Crystals with the half-Heusler structure that contain tin: transverse speed of sound, density and elastic constant C12

Below you will find 7 crystals with the half-Heusler structure that contain tin, each with its transverse speed of sound, density and elastic constant C12 as calculated in GPAW with PBE.

\begin{tabular}{lrrr}
\hline
crystal & transverse speed of sound (km/s) & density (g/cm³) & C12 (GPa) \\
\hline
ZrPtSn & 2.5 & 10.256 & 98.24 \\
MgAuSn & 1.8 & 8.207 & 53.71 \\
LiScSn & 2.7 & 4.473 & 36.29 \\
LiMgSn & 1.9 & 3.745 & 26.73 \\
ScAuSn & 2.3 & 8.696 & 69.01 \\
KInSn & 1.6 & 4.374 & 10.21 \\
LuAuSn & 1.9 & 11.041 & 62.72 \\
\hline
\end{tabular}

Of the crystals in the table, ZrPtSn has the highest elastic constant C12 (98.24 GPa) and KInSn the lowest elastic constant C12 (10.21 GPa). On the whole, the density goes up with the elastic constant C12: where the elastic constant C12 is higher, the density is mostly higher too. Compare ZrPtSn with LuAuSn: the elastic constant C12 is 98.24 GPa for ZrPtSn and 62.72 GPa for LuAuSn, so ZrPtSn has the higher elastic constant C12. Even so, its density of 10.256 g/cm³ is lower than the 11.041 g/cm³ of LuAuSn.